### Table of formation energy, effective hole mass and volume per atom for crystals that contain tin

This data set lists the formation energy, effective hole mass and volume per atom of 10 crystals that contain tin. All values were calculated with rev-vdW-DF2 in VASP.

| crystal | structure | formation energy (eV/atom) | hole mass (mₑ) | volume per atom (Å³) |
|---|---|---|---|---|
| GeSnO2 | Aem2 | -1.2581 | 1.09 | 16.621 |
| Mg2SiSnN4 | I-4 | -0.8808 | 1.08 | 12.356 |
| GeSnS2 | Pmc2_1 | -0.4930 | 0.78 | 22.651 |
| Sn3Se2S4 | Cm | -0.4481 | 0.65 | 24.123 |
| ZrSn4Se2S8 | P3m1 | -0.7099 | 0.56 | 23.542 |
| HfSn2SeS5 | P3m1 | -0.8790 | 0.55 | 23.251 |
| Ge7SnSe8 | Cm | -0.2737 | 0.37 | 24.007 |
| PbSnS2 | Pmn2_1 | -0.6104 | 0.37 | 25.551 |
| Sn2AsBr | Pmn2_1 | -0.4201 | 0.32 | 29.304 |
| Sn2SeS | Pmn2_1 | -0.5322 | 0.25 | 25.931 |

As a rule, though not without exception, a larger volume per atom is accompanied by a higher formation energy in this set. One counter-example is Sn2SeS, whose volume per atom of 25.931 Å³ is larger than the 24.007 Å³ of Ge7SnSe8. Even so, its formation energy is lower, at -0.5322 eV/atom compared with -0.2737 eV/atom. At -0.2737 eV/atom, the formation energy of Ge7SnSe8 is the highest in the table, whereas that of GeSnO2, at -1.2581 eV/atom, is the lowest. The calculations say nothing about whether all of these crystals can be made. Some have only ever been proposed in theory.